Here we have 7 point defects in crystals that contain gold. Their defect formation energy, outward shift of the neighbours and maximum shift of a host atom were computed with r2SCAN, using the unnamed code.

```
crystal,crystal structure,defect,defect formation energy (eV),mean outward shift of neighbours (Å),max. shift of a host atom (Å)
Ag2Au7,P-31m,"Ag vacancy, cell of 26 atoms",0.5,-0.05,0.1
Sr2Au2AsP,P-6m2,"Au vacancy (next to 3 As), cell of 23 atoms",0.7,-0.10,0.1
AgAuO,Cmme,"O vacancy, cell of 23 atoms",0.8,-0.38,0.5
AuPt,P4/mmm,"Au vacancy, cell of 31 atoms",1.1,-0.06,0.1
BaCaAu2Sb2,P-3m1,"Au vacancy, cell of 23 atoms",0.7,-0.11,0.1
Mg4Ag3Au,Im-3m,"Mg-on-Ag antisite, cell of 64 atoms",0.4,0.08,0.2
AgAu3,R-3m,"Au vacancy (site 1 of 4), cell of 31 atoms",0.4,-0.03,0.1
```

At one end of the outward shift of the neighbours range we find the Mg-on-Ag antisite in Mg4Ag3Au with 0.08 Å, and at the other end the O vacancy in AgAuO with −0.38 Å. As a rule, crystals with a larger outward shift of the neighbours here have a lower defect formation energy, though not every pair follows it. The tendency does not hold for the Au vacancy in AuPt compared with the Au vacancy in BaCaAu2Sb2. Although the outward shift of the neighbours of the Au vacancy in AuPt is larger, at −0.06 Å against −0.11 Å, its defect formation energy of 1.1 eV is higher than the 0.7 eV of the Au vacancy in BaCaAu2Sb2. The defects are neutral, and their energies are for atoms exchanged with the pure elements.